For 13 crystals of space group Cm, the mean nearest-neighbour distance and density below were calculated with rev-vdW-DF2 using VASP 6.6.1. Unlike the other columns, the mean atomic mass comes from the formula alone.

```
crystal,mean nearest-neighbour distance (Å),mean atomic mass (u),density (g/cm³)
AlBPN,1.7351,20.69,2.68
Mg2CuGeO4,2.0222,31.10,4.96
AlBAsN,1.7878,31.68,3.79
AlBSbN,1.8733,43.39,4.57
Na5In3O4,2.1243,43.62,3.35
Cu2GeSnO4,1.9893,47.80,5.17
GeSn3S4,2.6056,69.62,4.72
Ge8Te3SeS4,2.5175,73.19,5.04
BiSbS3,2.5799,85.38,5.66
GeTe3S,2.7228,97.50,5.59
In5BiSe9,2.7219,99.59,6.26
Tl3AsSeS2,2.6259,118.74,7.13
BiSb3Te6,3.0681,133.99,6.70
```

- The density is highest for Tl3AsSeS2 and lowest for AlBPN, at 7.13 g/cm³ and 2.68 g/cm³.
- Crystals with a higher mean atomic mass mostly have a higher density.
- The tendency fails for Na5In3O4 compared with Mg2CuGeO4: mean atomic mass 43.62 u against 31.10 u, yet density 3.35 g/cm³ against 4.96 g/cm³, so its density is lower despite its higher mean atomic mass.
- Although its atoms are heavier, Na5In3O4 is the less dense of the two because they take up more room: 21.6 Å³ per atom against 10.4 Å³ for Mg2CuGeO4.
- The density grows steadily as one element is replaced by the next heavier member of its group (AlBPN 2.68 g/cm³, AlBAsN 3.79 g/cm³, AlBSbN 4.57 g/cm³).
- Of the crystals, 3 contain boron. Their mean density is 3.68 g/cm³, against 5.46 g/cm³ for the rest.